### Table of surface energy, minimum direct gap, electron affinity and mean nearest-neighbour distance for films that contain aluminium

Each of the 14 films that contain aluminium below is given with its surface energy, minimum direct gap, electron affinity and mean nearest-neighbour distance. These were calculated with LDA in VASP.

| crystal | crystal structure | film | surface energy (J/m²) | minimum direct gap (eV) | electron affinity (eV) | mean nearest-neighbour distance (Å) |
|---|---|---|---|---|---|---|
| GaAlSb2(11-20) | R3m | 4.3 Å | 0.58 | 1.3 | 4.01 | 2.592 |
| Al5InSb6(10-10) | P31m | 19.6 Å | 0.63 | 1.1 | 4.15 | 2.652 |
| Al2Ga2InAs5(11-20) | R3m | 4.0 Å | 0.65 | 1.8 | 3.94 | 2.400 |
| GaAl3As4(010) | Cm | 9.9 Å | 0.80 | 1.6 | 4.17 | 2.417 |
| Al2Ga2InP5(100) | Imm2 | 3.9 Å | 0.81 | 1.7 | 4.02 | 2.296 |
| GaAlP2(11-20) | P3m1 | 7.6 Å | 0.94 | 1.7 | 4.10 | 2.305 |
| Al3As2P(100) | I-4m2 | 5.9 Å | 1.01 | 0.5 | 5.33 | 2.386 |
| Al5AsP4(11-20) | R3m | 7.8 Å | 1.02 | 1.4 | 4.60 | 2.333 |
| AlInO3(11-20) | R3c | 7.7 Å | 1.59 | 1.8 | 5.02 | 1.893 |
| Li3AlGa2O6(100) | C2/m | 12.9 Å | 1.92 | 2.2 | 3.33 | 1.919 |
| Al2O3(0001) | R-3c | 8.6 Å | 2.08 | 4.8 | 1.96 | 1.785 |
| InAlN2(110) | I-42d | 8.2 Å | 2.11 | 1.0 | 4.56 | 1.902 |
| GaAlN2(11-20) | P3m1 | 4.7 Å | 2.43 | 1.6 | 4.09 | 1.833 |
| AlN(10-10) | wurtzite | 10.7 Å | 2.49 | 2.8 | 3.20 | 1.830 |

- At 5.33 eV, the electron affinity of Al3As2P(100) is the largest here. The electron affinity of Al2O3(0001), 1.96 eV, is the smallest.
- Most pairs of crystals follow one pattern. The one with the larger minimum direct gap has the smaller electron affinity.
- This does not hold for AlInO3(11-20) and GaAlSb2(11-20). AlInO3(11-20) has the larger minimum direct gap of the two, 1.8 eV against 1.3 eV. Its electron affinity of 5.02 eV is larger than the 4.01 eV of GaAlSb2(11-20).
- The 3 crystals that contain oxygen have a mean electron affinity of 3.44 eV. The rest average 4.20 eV.